## Films that contain germanium: ionisation energy and surface energy

The table below lists the calculated ionisation energy and surface energy of 8 films that contain germanium. All values were obtained with PBEsol in PySCF 2.15.1.

| crystal | crystal structure | film | ionisation energy (eV) | surface energy (J/m²) |
|---|---|---|---|---|
| GeSnTeS(11-20) | R3m | 6.2 Å | 4.458 | 0.44 |
| Ge2SnSe2S(11-20) | P3m1 | 5.9 Å | 4.481 | 0.47 |
| Ge2SnSe3(010) | Cm | 6.0 Å | 4.565 | 0.44 |
| SiGePbC(11-20) | P3m1 | 3.8 Å | 4.604 | 0.76 |
| Ge2TeS(010) | Cm | 9.9 Å | 4.653 | 0.40 |
| Ge2Sb2Te5(110) | P-1 | 10.1 Å | 4.694 | 0.25 |
| SnGeSiC(11-20) | R3m | 3.7 Å | 4.784 | 0.93 |
| SiGe2Pb(11-20) | R3m | 4.2 Å | 4.894 | 0.62 |

No clear connection between the surface energy and the ionisation energy can be seen in these data. The 3 crystals that contain silicon have a mean surface energy of 0.77 J/m², the others one of 0.40 J/m².